### Table of density and Young's modulus, crystals of space group R-3m

The table holds calculated density and Young's modulus of 6 crystals of space group R-3m. Method: r2SCAN+D4. Program: the unnamed code. No calculation is needed for the mean atomic mass. The formula gives it.

```
crystal,density (g/cm³),Young's modulus (GPa),mean atomic mass (u)
CsS2O6,4.913,233.48,32.6
Bi2Te2Se,7.502,43.46,150.4
NaInS2,4.047,85.24,50.5
Bi2Te2S,7.283,43.60,141.0
InAgS2,6.056,68.67,71.7
MgS2,2.415,54.01,29.5
```

Where the Young's modulus is higher, the mean atomic mass is mostly lower. NaInS2 and MgS2 break the trend. The Young's modulus is higher for NaInS2 (85.24 GPa) than for MgS2 (54.01 GPa). The mean atomic mass is higher for NaInS2 (50.5 u) than for MgS2 (29.5 u). CsS2O6 has the highest Young's modulus in the table, 233.48 GPa. The lowest Young's modulus belongs to Bi2Te2Se, with 43.46 GPa.